The table holds calculated density and elastic constant C13 of 8 elemental crystals. Method: SevenNet-l3i5. Program: SevenNet.

| crystal | density (g/cm³) | C13 (GPa) |
|---|---|---|
| Au (I4/mmm) | 17.72 | 121.7 |
| Pd (hcp) | 11.40 | 110.0 |
| Tc (hcp) | 11.14 | 243.9 |
| Cu (P6_3/mmc) | 8.95 | 114.9 |
| Sn (I4/mmm) | 7.01 | 43.1 |
| Sc (hcp) | 3.02 | 40.1 |
| Be (hcp) | 1.88 | 77.0 |
| Ca (I4/mmm) | 1.59 | 14.3 |

A higher elastic constant C13 mostly goes with a higher density. Tc and Au break the trend. The elastic constant C13 is higher for Tc (243.9 GPa) than for Au (121.7 GPa). The density is lower for Tc (11.14 g/cm³) than for Au (17.72 g/cm³). The density is highest for Au (17.72 g/cm³) and lowest for Ca (1.59 g/cm³).